Comparing crystals of two elements by minimum optical phonon frequency, bulk modulus and elastic constant C44

This page gives calculated minimum optical phonon frequency, bulk modulus and elastic constant C44 for 6 crystals of two elements. The calculations were done in SevenNet 0.13.0 at the SevenNet-0 level.

| crystal | structure | min. optical phonon at Γ (cm⁻¹) | bulk modulus (GPa) | C44 (GPa) |
|---|---|---|---|---|
| NiPt3 | Cu3Au type | 81.8 | 241 | 101 |
| CoSi | P2_13 | 173.3 | 209 | 97 |
| CrBe12 | I4/mmm | 182.0 | 164 | 53 |
| In4C3 | R-3m | 57.4 | 134 | 42 |
| AlAu | R-3m | 146.3 | 117 | 26 |
| LiGa2 | P6/mmm | 68.5 | 41 | 7 |

Sorted by bulk modulus, the crystals stand in exactly the same order as sorted by elastic constant C44, without exception. The elastic constant C44 ranges from 7 GPa for LiGa2 up to 101 GPa for NiPt3.